Scope: 7 single layers. Quantities: ionisation energy, electron affinity and minimum direct gap. Method: HSEsol, run in the unnamed plane-wave code. The geometries used here come from an earlier relaxation with PBEsol.

<table>
<tr><th>crystal</th><th>ionisation energy (eV)</th><th>electron affinity (eV)</th><th>minimum direct gap (eV)</th></tr>
<tr><td>AlBr3</td><td>7.845</td><td>2.595</td><td>5.3</td></tr>
<tr><td>IrBr3</td><td>6.678</td><td>3.492</td><td>3.2</td></tr>
<tr><td>Y2Sb4Te9</td><td>5.510</td><td>4.070</td><td>1.4</td></tr>
<tr><td>Bi2Sb4Te9</td><td>5.351</td><td>4.230</td><td>1.3</td></tr>
<tr><td>Sc2Sb4Te9</td><td>5.250</td><td>4.083</td><td>1.3</td></tr>
<tr><td>In2Sb4Te9</td><td>5.152</td><td>4.771</td><td>0.4</td></tr>
<tr><td>WMoTe4</td><td>5.149</td><td>3.539</td><td>1.6</td></tr>
</table>

The extremes of minimum direct gap are 5.3 eV for AlBr3 and 0.4 eV for In2Sb4Te9. As a rule, the electron affinity is smaller for the crystals whose minimum direct gap is larger. Mean minimum direct gap: 1.1 eV for the 4 crystals that contain antimony, 3.4 eV for the rest.